14 films with (110) faces. Columns: mean nearest-neighbour distance, electron affinity, minimum direct gap and surface energy. Values calculated with LDA, run in GPAW 26.7.0.

| crystal | crystal structure | film | mean nearest-neighbour distance (Å) | electron affinity (eV) | minimum direct gap (eV) | surface energy (J/m²) |
|---|---|---|---|---|---|---|
| AlP(110) | zinc blende | 5.8 Å | 2.327 | 5.4 | 0.5 | 1.2 |
| CdF2(110) | fluorite | 7.5 Å | 2.238 | 4.8 | 3.2 | 0.7 |
| InAlN2(110) | I-42d | 9.9 Å | 1.906 | 4.5 | 1.3 | 2.1 |
| CuPN2(110) | I-42d | 6.2 Å | 1.688 | 4.4 | 1.8 | 1.9 |
| SnS2(110) | I-42d | 5.7 Å | 2.367 | 4.3 | 1.8 | 0.3 |
| SiO2(110) | I-4 | 18.5 Å | 1.605 | 4.2 | 3.9 | 1.8 |
| InCuTe2(110) | I-42d | 8.7 Å | 2.543 | 4.1 | 0.8 | 0.5 |
| ZnSe(110) | zinc blende | 11.8 Å | 2.373 | 4.1 | 1.7 | 0.5 |
| AlAs(110) | zinc blende | 4.0 Å | 2.377 | 4.0 | 2.1 | 0.8 |
| K2Se3(110) | Cmc2_1 | 6.0 Å | 2.691 | 3.1 | 1.3 | 0.3 |
| Na2S(110) | antifluorite | 15.8 Å | 2.730 | 2.6 | 2.3 | 0.5 |
| LiCl(110) | rock salt | 16.1 Å | 2.428 | 1.7 | 5.0 | 0.5 |
| SrF2(110) | fluorite | 8.0 Å | 2.388 | 1.1 | 5.8 | 0.7 |
| CsCl(110) | CsCl type | 14.0 Å | 3.411 | 1.1 | 4.6 | 0.2 |

Crystals with a higher surface energy mostly have a smaller mean nearest-neighbour distance. Counterexample: surface energy of InCuTe2(110) is higher than that of SnS2(110) (0.5 J/m², 0.3 J/m²), yet the mean nearest-neighbour distance of InCuTe2(110) is larger (2.543 Å, 2.367 Å). Another exception: the surface energy of InAlN2(110) is higher than that of SiO2(110) (2.1 J/m² vs. 1.8 J/m²), yet the mean nearest-neighbour distance of InAlN2(110) is larger (1.906 Å vs. 1.605 Å).